# Computed values of maximum shift of a host atom and defect formation energy for point defects in crystals that contain gallium

Calculations with PET-MAD-S 1.6 in UPET 0.3.1 were carried out for 16 point defects in crystals that contain gallium, and the resulting maximum shift of a host atom and defect formation energy are tabulated below.

```
crystal      crystal structure                                                                     defect  max. shift of a host atom (Å)  defect formation energy (eV)
Al3Ga2In2P7              I-4m2                                        In-on-Ga antisite, cell of 28 atoms                           0.14                         0.372
AlGaAsN                   P3m1                                           H interstitial, cell of 37 atoms                           0.80                         0.011
GaCd2AgSe4              Pmn2_1                                               Ag vacancy, cell of 31 atoms                           0.26                         0.718
Sc2AlGa2N5                R-3m                                        Ga-on-Al antisite, cell of 40 atoms                           0.04                         2.427
Ti6GaBSb                   P-6                                           H interstitial, cell of 28 atoms                           0.08                        -0.595
AlGa3As2P2                 R3m                           As-on-P antisite (site 2 of 2), cell of 32 atoms                           0.07                         0.152
Al5GaP6                     Pm                                          Al interstitial, cell of 25 atoms                           0.12                         3.148
Ga5Pd                   I4/mcm                                        Ga-on-Pd antisite, cell of 24 atoms                           0.07                         2.756
AlGaIn2S6                   R3                                           H interstitial, cell of 31 atoms                           0.53                         0.391
SrGa2H2                  P-3m1                                               Ga vacancy, cell of 29 atoms                           0.51                         2.261
GaIn4As5                   R3m                                 In vacancy (site 1 of 4), cell of 29 atoms                           0.31                         3.866
AlGaPN                    Pmm2       P vacancy, −0.5% biaxial strain in the (001) plane, cell of 31 atoms                           0.43                         1.762
Li3Ga2                    R-3m                                               Ga vacancy, cell of 34 atoms                           2.20                         1.287
Al3GaSbAs3                 R3m                                               Ga vacancy, cell of 31 atoms                           0.55                         3.354
GaInBAs3                  P3m1                        As vacancy (next to 3 B and 1 In), cell of 23 atoms                           1.14                         1.842
GaInAsN                    R3m  Ga interstitial, −1% biaxial strain in the (0001) plane, cell of 29 atoms                           0.24                         3.031
```

The defect formation energy ranges from -0.595 eV for the H interstitial in Ti6GaBSb to 3.866 eV for the In vacancy in GaIn4As5. The defect formation energy and the maximum shift of a host atom appear to vary independently of each other in this set.

Each defect is neutral, and its energy is calculated for atoms exchanged with the pure elements.